# Formation energy and volume per atom of crystals of space group Cmmm that contain selenium

Below are PET-OMAD-S values of formation energy and volume per atom for 15 crystals of space group Cmmm that contain selenium, obtained with UPET 0.3.1. The mean atomic mass requires no calculation beyond the formula.

```
crystal	formation energy (eV/atom)	mean atomic mass (u)	volume per atom (Å³)
Pb4TeSeS2	-0.46	137	28.5
SnPb2Se3	-0.50	128	27.8
Pb3SeS2	-0.54	127	26.6
Ga2Tl2Te3Se	-0.37	126	28.5
HfSnSe4	-0.65	102	26.2
ZrHfSe4	-1.19	98	25.5
Sn4TeSeS2	-0.37	93	26.3
Cd4TeSeS2	-0.40	90	22.3
NbSbSe4	-0.31	88	26.2
HfSiSe4	-0.63	87	22.8
Ge3SnSe4	-0.28	82	22.6
Na3BiSe4	-0.60	74	25.1
Li3BiSe4	-0.69	68	20.3
Mg2Cd2SeS3	-0.95	56	19.4
Mg4TeSeS2	-1.19	46	20.3
```

Averaged over the 3 crystals that contain lead, the volume per atom is 27.6 Å³. The remaining crystals average 23.8 Å³. Crystals with a larger volume per atom mostly have a higher mean atomic mass as well. Na3BiSe4 and Cd4TeSeS2 run against this trend. The volume per atom of Na3BiSe4 is larger (25.1 Å³ against 22.3 Å³), but its mean atomic mass is lower (74 u against 90 u).